Computed ionisation energy, electron affinity, minimum direct gap and surface energy for a set of films with (11-20) faces

The following table holds results for 11 films with (11-20) faces, namely their ionisation energy, electron affinity, minimum direct gap and surface energy. These were computed with PBEsol in the unnamed plane-wave code.

```json
[
  {"crystal": "Al4GaAsP4(11-20)", "crystal structure": "R3m", "film": "5.8 Å", "ionisation energy (eV)": 5.5, "electron affinity (eV)": 5.2, "minimum direct gap (eV)": 0.37, "surface energy (J/m²)": 0.982},
  {"crystal": "BaNiF6(11-20)", "crystal structure": "R-3m", "film": "7.3 Å", "ionisation energy (eV)": 8.4, "electron affinity (eV)": 7.0, "minimum direct gap (eV)": 1.49, "surface energy (J/m²)": 0.210},
  {"crystal": "ScInSe2(11-20)", "crystal structure": "R3m", "film": "5.7 Å", "ionisation energy (eV)": 4.8, "electron affinity (eV)": 4.0, "minimum direct gap (eV)": 0.86, "surface energy (J/m²)": 0.602},
  {"crystal": "MgZn4Se4S(11-20)", "crystal structure": "R3m", "film": "8.0 Å", "ionisation energy (eV)": 5.8, "electron affinity (eV)": 3.7, "minimum direct gap (eV)": 2.13, "surface energy (J/m²)": 0.409},
  {"crystal": "Mg2BrCl3(11-20)", "crystal structure": "P-6m2", "film": "6.5 Å", "ionisation energy (eV)": 6.7, "electron affinity (eV)": 3.6, "minimum direct gap (eV)": 3.08, "surface energy (J/m²)": 0.081},
  {"crystal": "InBP2(11-20)", "crystal structure": "R3m", "film": "5.4 Å", "ionisation energy (eV)": 4.3, "electron affinity (eV)": 4.1, "minimum direct gap (eV)": 0.45, "surface energy (J/m²)": 0.211},
  {"crystal": "SrMg2As2(11-20)", "crystal structure": "P-3m1", "film": "8.8 Å", "ionisation energy (eV)": 4.3, "electron affinity (eV)": 3.1, "minimum direct gap (eV)": 1.20, "surface energy (J/m²)": 0.845},
  {"crystal": "NaTaO3(11-20)", "crystal structure": "R3c", "film": "11.0 Å", "ionisation energy (eV)": 6.5, "electron affinity (eV)": 3.5, "minimum direct gap (eV)": 3.04, "surface energy (J/m²)": 1.155},
  {"crystal": "GeSnTe2(11-20)", "crystal structure": "R3m", "film": "4.3 Å", "ionisation energy (eV)": 4.4, "electron affinity (eV)": 3.9, "minimum direct gap (eV)": 0.58, "surface energy (J/m²)": 0.268},
  {"crystal": "AlGa4Sb5(11-20)", "crystal structure": "R3m", "film": "8.7 Å", "ionisation energy (eV)": 4.6, "electron affinity (eV)": 4.0, "minimum direct gap (eV)": 1.00, "surface energy (J/m²)": 0.561},
  {"crystal": "AlBiO3(11-20)", "crystal structure": "R3c", "film": "10.7 Å", "ionisation energy (eV)": 5.9, "electron affinity (eV)": 3.7, "minimum direct gap (eV)": 2.30, "surface energy (J/m²)": 1.340}
]
```

The ionisation energy mostly follows the minimum direct gap, so that a larger minimum direct gap tends to come with a higher ionisation energy. This does not hold for SrMg2As2(11-20) and Al4GaAsP4(11-20). Although SrMg2As2(11-20) has the larger minimum direct gap of the two (1.20 eV against 0.37 eV), its ionisation energy is lower, at 4.3 eV against 5.5 eV. Among the crystals, 3 contain magnesium. Their mean minimum direct gap is 2.14 eV, compared with 1.26 eV for the remaining ones.